The table below lists the elastic constant C33 and volume per atom of 10 crystals that contain zirconium, calculated with MACE-MPA-0 in MACE 0.3.16.

```
crystal     structure  C33 (GPa)  volume per atom (Å³)
NaLiZrMoO6         R3      174.1                 12.05
SrCaZr2O6      P4/mmm      322.0                 14.59
ZrO2         P4_2/nmc      276.1                 11.76
Zr2VN3          P-3m1      356.8                 11.12
ZrHf7N8         P-6m2      528.8                 11.74
ZrPdSi          P-62m      237.4                 16.57
SrZrCO           P3m1      154.6                 18.99
CaZrP2           R-3m      132.6                 21.32
Zr3TiSe8        I-42m      100.3                 24.16
ZrAlCN            R3m      421.3                 11.12
```

On the whole, the elastic constant C33 tends to be lower where the volume per atom is larger. ZrHf7N8 and Zr2VN3 go against this. The volume per atom of ZrHf7N8 is larger (11.74 Å³ against 11.12 Å³), but its elastic constant C33 is higher than that of Zr2VN3 (528.8 GPa against 356.8 GPa). Taking the 3 crystals that contain nitrogen on their own, their elastic constant C33 averages 435.6 GPa, against 199.6 GPa for the rest.